The table below lists the formation energy, mean nearest-neighbour distance and density of 9 crystals of two elements, all calculated with MACE-MPA-0 in MACE.

```
crystal,formation energy (eV/atom),mean nearest-neighbour distance (Å),density (g/cm³)
RhRu3 (R-3m),0.09,2.69,12.0
CuAu3 (Cmmm),0.01,2.86,16.2
NiSb (rock salt),0.01,2.64,8.1
AlCu3 (Fm-3m),-0.18,2.53,7.2
RhBi2 (P2_1/c),-0.22,2.74,11.4
HfSi (CsCl type),-0.31,2.87,9.4
Ti5Sn3 (P6_3/mcm),-0.35,2.75,6.4
Al6O (R-3m),-0.45,2.12,1.9
CeO2 (I4_1/amd),-3.47,2.25,5.2
```

The formation energy is highest for RhRu3 (0.09 eV/atom) and lowest for CeO2 (-3.47 eV/atom). As a general tendency, where the formation energy is higher, the density is higher too. Compare NiSb with RhBi2. The formation energy of NiSb is higher (0.01 eV/atom against -0.22 eV/atom), while its density is lower (8.1 g/cm³ against 11.4 g/cm³).